The table below lists density and mean nearest-neighbour distance for 9 crystals of four elements. These are calculated values, obtained with PET-OMat-S using UPET. The mean atomic mass column comes from the chemical formula alone, not from the calculations.

```
crystal             mean atomic mass (u)  density (g/cm³)  mean nearest-neighbour distance (Å)
Ti4FeCuIr2 (R-3m)                  86.91            9.937                                2.632
Al3PtRhRu (P4mm)                   80.00            9.585                                2.586
ScZrNi3Ru3 (P-4m2)                 76.93            9.018                                2.688
CrCdTeS (P3m1)                     81.02            6.041                                2.688
La2CuPdSi4 (Amm2)                  70.02            5.963                                2.616
ScAl4Ga3N8 (R-3m)                  29.63            5.272                                2.073
ZnCr4CdS8 (F-43m)                  45.88            4.042                                2.402
Cs2MgCdBr6 (P-3m1)                 88.20            4.026                                2.970
Al2In2AsP3 (Amm2)                  56.43            3.887                                2.455
```

In most cases, a crystal whose mean nearest-neighbour distance is larger also has a mean atomic mass that is higher. The trend does not hold everywhere. ScZrNi3Ru3 has a larger mean nearest-neighbour distance than Ti4FeCuIr2 (2.688 Å vs. 2.632 Å), and still its mean atomic mass (76.93 u) is lower than that of Ti4FeCuIr2 (86.91 u). The largest mean nearest-neighbour distance in the table belongs to Cs2MgCdBr6 (2.970 Å), and the smallest to ScAl4Ga3N8 (2.073 Å).